## Volume per atom, density and elastic constant C12 for crystals of two elements

We calculated the volume per atom, density and elastic constant C12 of 9 crystals of two elements at the vdW-DF level with SIESTA 5.4.2. The values are listed in the table below.

\begin{tabular}{lrrrr}
\hline
crystal & structure & volume per atom (Å³) & density (g/cm³) & C12 (GPa) \\
\hline
Si3N4 & P6\_3/m & 10.863 & 3.06 & 170 \\
Co3Mo & Cu3Au type & 11.928 & 9.49 & 179 \\
TaCo3 & Cu3Au type & 12.434 & 11.94 & 180 \\
ZnO & zinc blende & 12.866 & 5.25 & 122 \\
ZnCu & CsCl type & 13.772 & 7.77 & 78 \\
OsS2 & Pa-3 & 16.007 & 8.80 & 51 \\
LiAg & CsCl type & 16.665 & 5.72 & 41 \\
LiMg & CsCl type & 20.601 & 1.26 & 20 \\
Mg2Si & antifluorite & 22.167 & 1.92 & 22 \\
\hline
\end{tabular}

Across the table, the elastic constant C12 is highest for TaCo3 (180 GPa) and lowest for LiMg (20 GPa). Crystals with a larger volume per atom generally have a lower elastic constant C12, although the trend is not without exceptions. TaCo3 and Si3N4 depart from this trend: TaCo3 has the larger volume per atom (12.434 Å³ against 10.863 Å³), yet its elastic constant C12 is higher (180 GPa against 170 GPa).